This table gives calculated distance to the site's neighbours and change in volume per atom of 9 point defects in crystals that contain magnesium. The calculations were done with PET-OMat-S in UPET.

| crystal | crystal structure | defect | mean distance to neighbours (Å) | change in volume (%) |
|---|---|---|---|---|
| MgHgS2 | Cm | Au-doped, cell of 32 atoms | 2.58 | 0.21 |
| Mg2OsH6 | Fm-3m | Na-doped, cell of 72 atoms | 2.41 | 0.97 |
| MgCoO2 | R-3m | 14.3% Bi | 2.32 | 6.59 |
| Mg2SiGeO6 | R3 | Cu-doped, cell of 40 atoms | 2.18 | 0.46 |
| MgZn2Cd2O5 | R3m | Sb-doped, cell of 30 atoms | 2.15 | 0.33 |
| Mg5ZnO6 | C2/m | 8.33% N | 2.14 | 0.93 |
| Mg2SiSnN4 | I-4 | Cu-doped, cell of 32 atoms | 2.12 | −0.53 |
| Mg2ZrO4 | Imma | Ti-doped, cell of 28 atoms | 2.01 | −2.31 |
| MgBi2O6 | P4_2/mnm | 6.25% As | 1.91 | −1.70 |

In general, the change in volume per atom increases with the distance to the site's neighbours, though not in every case. The trend does not always hold. Au-doped MgHgS2 has a larger distance to the site's neighbours than Mg5ZnO6 with 8.33% N (2.58 Å against 2.14 Å), yet its change in volume per atom is smaller: 0.21 % compared with 0.93 %. The change in volume per atom ranges from −2.31 % for Ti-doped Mg2ZrO4 to 6.59 % for MgCoO2 with 14.3% Bi.